# Volume per atom, density, elastic constant C44 and transverse speed of sound of crystals of two elements

What follows is a table of volume per atom, density, elastic constant C44 and transverse speed of sound for 6 crystals of two elements, computed with PBEsol in the unnamed code.

| crystal | volume per atom (Å³) | density (g/cm³) | C44 (GPa) | transverse speed of sound (km/s) |
|---|---|---|---|---|
| FeSi2 (P4/mmm) | 12.19 | 5.1 | 115.9 | 5.10 |
| Nb3W5 (R32) | 16.59 | 15.0 | 118.3 | 2.26 |
| VAg3 (P4/mmm) | 15.92 | 9.8 | 64.5 | 2.08 |
| Cd3Cu (Cu3Au type) | 17.79 | 9.4 | 20.2 | 1.40 |
| Th3Na (Cu3Au type) | 30.35 | 9.8 | 37.5 | 1.50 |
| Ta2Ni3 (P4/nmm) | 13.29 | 13.4 | 101.1 | 2.55 |

The transverse speed of sound is highest for FeSi2 (5.10 km/s) and lowest for Cd3Cu (1.40 km/s). As a rough guide, the crystals whose transverse speed of sound is higher are mostly the ones whose volume per atom is smaller. The tendency does not hold for Nb3W5 and VAg3. Although Nb3W5 has a higher transverse speed of sound (2.26 km/s against 2.08 km/s), its volume per atom (16.59 Å³) is larger than that of VAg3 (15.92 Å³).